### Minimum direct gaps of crystals that contain silicon

This entry covers 14 crystals that contain silicon. Their minimum direct gaps were calculated with HSE06@PBE, using GPAW 26.7.0. PBE was used for the preceding structure relaxation. The mean atomic mass is not a calculated result. It follows from the formula.

```
crystal,structure,minimum direct gap (eV),mean atomic mass (u)
SiCO4,R-3m,7.4,17
Al2SiO5,C2/c,7.4,20
Y2Si2O7,C2/m,6.6,31
Na2Si2O5,Ccc2,6.2,20
ZrHfSi2O8,C222,5.5,38
ZrSiO4,I-4m2,5.2,31
Si2GeSn3O12,P1,4.2,38
CdSiO3,R-3c,4.1,38
Bi2SiO5,Cmc2_1,4.0,66
HfSiGe2O8,Immm,3.8,40
SiGeSn2O8,Cmmm,2.9,39
Si3GeO8,P4/mmm,2.3,24
Si9Ge5,Cm,1.5,44
Si7Ge3,Cm,1.4,41
```

The 6 crystals that contain germanium have a mean minimum direct gap of 2.7 eV. The others have a mean of 5.8 eV. Sorting by minimum direct gap roughly sorts by mean atomic mass in the opposite direction. The match is not exact. ZrHfSi2O8 and Si3GeO8 do not fit the tendency. The minimum direct gap is 5.5 eV for ZrHfSi2O8 and 2.3 eV for Si3GeO8. The mean atomic mass is 38 u for ZrHfSi2O8 and 24 u for Si3GeO8, so the mean atomic mass of ZrHfSi2O8 is higher.